# Crystals that contain nickel and their density of states near the Fermi level and Fermi velocity

Below you will find 15 crystals that contain nickel. Their density of states near the Fermi level and Fermi velocity were computed with r2SCAN in VASP. The mean atomic mass in the table is not a calculated result. It follows directly from the formula.

| crystal | DOS within 0.2 eV of the Fermi level (states/eV per atom) | mean Fermi velocity (×10⁵ m/s) | mean atomic mass (u) |
|---|---|---|---|
| InNiAgAu (F-43m) | 0.42 | 8.83 | 120 |
| NiSi (rock salt) | 0.56 | 8.42 | 43 |
| NiGe2 (fluorite) | 0.34 | 8.34 | 68 |
| NiCuAgSn (Pmmm) | 0.41 | 7.30 | 87 |
| Li2InNi (F-43m) | 0.45 | 7.05 | 47 |
| ZnNiAg2 (P4/mmm) | 0.28 | 6.68 | 85 |
| NiCuAgBi (F-43m) | 0.35 | 6.40 | 110 |
| Ni2PdSn (Heusler) | 0.56 | 6.06 | 86 |
| NiIr (P4/mmm) | 1.10 | 4.25 | 125 |
| CoNi2 (CdI2 type) | 1.01 | 3.58 | 59 |
| CoNi2Pd (F-43m) | 0.83 | 3.52 | 71 |
| NiWMo (P3m1) | 1.05 | 3.49 | 113 |
| CrNiPdPt (P2/m) | 1.12 | 3.35 | 103 |
| LiNiO2 (R-3m) | 0.53 | 1.81 | 24 |
| TmNiSb (half-Heusler) | 2.92 | 0.48 | 116 |

The density of states near the Fermi level ranges from 0.28 states/eV per atom for ZnNiAg2 up to 2.92 states/eV per atom for TmNiSb. On the whole, a higher density of states near the Fermi level goes with a lower Fermi velocity in this table. Expect some exceptions. Not every pair follows this. For NiSi the density of states near the Fermi level is 0.56 states/eV per atom and the Fermi velocity is 8.42 ×10⁵ m/s. For NiCuAgBi they are 0.35 states/eV per atom and 6.40 ×10⁵ m/s. So the higher density of states near the Fermi level here comes with the higher Fermi velocity. The mean density of states near the Fermi level is 0.36 states/eV per atom for the 4 crystals that contain silver and 0.95 states/eV per atom for all others.